### Calculated density, mean nearest-neighbour distance and formation energy of crystals that contain titanium

Below, the density, mean nearest-neighbour distance and formation energy are listed for 11 crystals that contain titanium. These values were obtained from calculations with r2SCAN+rVV10 in the unnamed plane-wave code.

```
crystal     structure  density (g/cm³)  mean nearest-neighbour distance (Å)  formation energy (eV/atom)
TiSi2C3          P3m1            3.650                                1.828                        0.34
TiAlCuIr        F-43m            9.940                                2.618                       -0.71
TiO2           rutile            4.277                                1.946                       -3.38
SrCaTi2O6        Pmm2            4.540                                2.027                       -3.50
TiCoSi          P-62m            5.911                                2.393                       -0.76
TiMoTe4         P-6m2            6.776                                2.751                       -0.50
Ti3NbMn4         Fmmm            7.180                                2.569                       -0.10
Ti2Se2C        I4/mmm            4.538                                2.287                       -0.83
Ca2ZrTiO6      P4/mmm            4.162                                2.120                       -3.43
HfTi2GeSe8       Pmm2            5.549                                2.507                       -0.94
ScTi2BiO6          R3            6.325                                2.047                       -2.84
```

Where the mean nearest-neighbour distance is larger, the density is mostly higher too. An exception is seen with Ti2Se2C and ScTi2BiO6: Ti2Se2C has the larger mean nearest-neighbour distance (2.287 Å against 2.047 Å), yet its density (4.538 g/cm³) is lower than that of ScTi2BiO6 (6.325 g/cm³). Of all crystals listed, TiAlCuIr has the highest density, at 9.940 g/cm³, and TiSi2C3 the lowest, at 3.650 g/cm³.